### Table of distance to the site's neighbours, change in volume per atom and substitution energy for zinc-doped crystals

The following table holds calculated distance to the site's neighbours, change in volume per atom and substitution energy for 15 zinc-doped crystals. The calculations used PET-OMat-S and were run in UPET 0.3.1.

| crystal | crystal structure | defect | mean distance to neighbours (Å) | change in volume (%) | substitution energy (eV) |
|---|---|---|---|---|---|
| CoNi3Si8 | Pm-3m | Zn-doped, cell of 24 atoms | 2.46 | 3.3 | 3.0 |
| AlN | rock salt | Zn-doped, cell of 32 atoms | 2.14 | 2.6 | 4.1 |
| LaNi2 | cubic Laves | Zn-doped, cell of 24 atoms | 2.61 | 1.7 | 0.2 |
| Al4CoAg | R-3m | Zn-doped, cell of 24 atoms | 2.59 | 1.7 | 1.0 |
| CuPSe | Pnma | Zn-doped, cell of 24 atoms | 2.46 | 1.5 | -0.3 |
| MnAlFe2 | Heusler | Zn-doped, cell of 32 atoms | 2.52 | 1.2 | 0.7 |
| Ti2VPt | Heusler | Zn-doped, cell of 32 atoms | 2.70 | 0.1 | 2.0 |
| AgGaS2 | I-42d | Zn-doped, cell of 32 atoms | 2.35 | 0.0 | 0.4 |
| NbAl2Ni | I-4m2 | Zn-doped, cell of 36 atoms | 2.75 | -0.1 | 0.7 |
| ThAl2 | cubic Laves | Zn-doped, cell of 24 atoms | 2.83 | -0.2 | 0.2 |
| Li9Al4 | C2/m | Zn-doped, cell of 26 atoms | 2.93 | -0.4 | 0.0 |
| SrAl4 | I4/mmm | Zn-doped, cell of 25 atoms | 2.64 | -0.6 | -0.1 |
| MgAl4 | P-1 | Zn-doped, cell of 35 atoms | 2.89 | -1.1 | -0.1 |
| AlInAsP | R3m | Zn-doped, cell of 28 atoms | 2.43 | -1.9 | 0.0 |
| Al2InAsN2 | I-4m2 | Zn-doped, cell of 30 atoms | 2.12 | -2.4 | -0.7 |

On the whole, a higher substitution energy goes with a larger change in volume per atom. The tendency does not hold for Zn-doped ThAl2 and Zn-doped CuPSe. Although Zn-doped ThAl2 has a higher substitution energy (0.2 eV, compared with -0.3 eV), its change in volume per atom is smaller: -0.2 % against 1.5 %. The comparison of Zn-doped Ti2VPt with Zn-doped LaNi2 gives one more exception. The substitution energy is higher for Zn-doped Ti2VPt (2.0 eV) than for Zn-doped LaNi2 (0.2 eV), whereas Zn-doped Ti2VPt's change in volume per atom of 0.1 % is smaller than the 1.7 % found for Zn-doped LaNi2. With 4.1 eV, Zn-doped AlN has the highest substitution energy of all, while the substitution energy of Zn-doped Al2InAsN2, -0.7 eV, is the lowest in the table.

Each defect is neutral, and its energy is stated for exchange of atoms with the pure elements.